**Table of mean nearest-neighbour distance and surface energy for films that contain tellurium**

For 11 films that contain tellurium, the mean nearest-neighbour distance and surface energy were computed with PET-MAD-S 1.6 using UPET, and the results are collected in the following table.

| crystal | crystal structure | film | mean nearest-neighbour distance (Å) | surface energy (J/m²) |
|---|---|---|---|---|
| CdPbTe2(11-20) | R-3m | 4.5 Å | 2.8596 | 0.15 |
| GaInTe2(11-20) | R-3m | 4.2 Å | 2.8035 | 0.09 |
| Zn5Te2Se3(100) | Imm2 | 4.1 Å | 2.4194 | 0.32 |
| Ag2Te(010) | P2_1/c | 6.6 Å | 2.7285 | 0.24 |
| TaNbTe8(100) | P422 | 6.6 Å | 2.8192 | 0.08 |
| ZnCdHgTe3(010) | Imm2 | 9.2 Å | 2.7034 | 0.26 |
| SiTe2(110) | I-42d | 20.0 Å | 2.4927 | 0.44 |
| GeTe(11-20) | R3m | 12.7 Å | 2.7831 | 0.31 |
| GeSnTeS(11-20) | R3m | 8.3 Å | 2.6037 | 0.27 |
| Zn4CdTeSe4(010) | Imm2 | 8.2 Å | 2.4556 | 0.38 |
| Zn2CdTe2Se(11-20) | P3m1 | 8.5 Å | 2.5474 | 0.25 |

An inverse relation between mean nearest-neighbour distance and surface energy is observed: a larger mean nearest-neighbour distance mostly goes with a lower surface energy. This does not hold for GeTe(11-20) compared with Zn2CdTe2Se(11-20). With a larger mean nearest-neighbour distance, 2.7831 Å versus 2.5474 Å, GeTe(11-20) nonetheless has a higher surface energy, 0.31 J/m² versus 0.25 J/m². Similarly, the results for SiTe2(110) and Zn5Te2Se3(100) do not fit the tendency. With 2.4927 Å and 2.4194 Å, respectively, the mean nearest-neighbour distance is larger for SiTe2(110), but the surface energy of SiTe2(110), 0.44 J/m², is higher than that of Zn5Te2Se3(100), 0.32 J/m². The smallest mean nearest-neighbour distance was calculated for Zn5Te2Se3(100), 2.4194 Å, whereas CdPbTe2(11-20) reaches the largest mean nearest-neighbour distance in the set, 2.8596 Å.